This table covers 10 crystals of space group P2_1/c. Its columns give the formation energy and band gap, computed with PBEsol using VASP 6.6.1.

```
crystal    formation energy (eV/atom)  band gap (eV)
Al9Rh2                         −0.503          0.000
FeNiB2                         −0.412          0.000
IrMoO4                         −1.413          0.000
RhP2                           −0.463          0.000
CaLa2NbO6                      −3.203          0.000
SrSnO2                         −2.122          1.527
CrPbO4                         −1.722          1.668
La2Se2O                        −2.604          2.022
LaTaO4                         −3.340          3.427
LiLa2TaO6                      −3.229          3.900
```

The formation energy and the band gap tend to go opposite ways. A higher formation energy usually comes with a smaller band gap. There can be exceptions. CrPbO4 and CaLa2NbO6 break the pattern. The formation energy of CrPbO4 is higher: −1.722 eV/atom against −3.203 eV/atom. But its band gap is larger: 1.668 eV against 0.000 eV. The formation energy of CaLa2NbO6 is −3.203 eV/atom. That of LiLa2TaO6 is −3.229 eV/atom, nearly the same. But their band gap values, 0.000 eV and 3.900 eV, are clearly apart. Group the crystals. The 4 that contain lanthanum have a mean band gap of 2.337 eV. The remaining ones have a mean of 0.532 eV.

One thing to remember: band gaps from PBEsol are usually smaller than measured ones.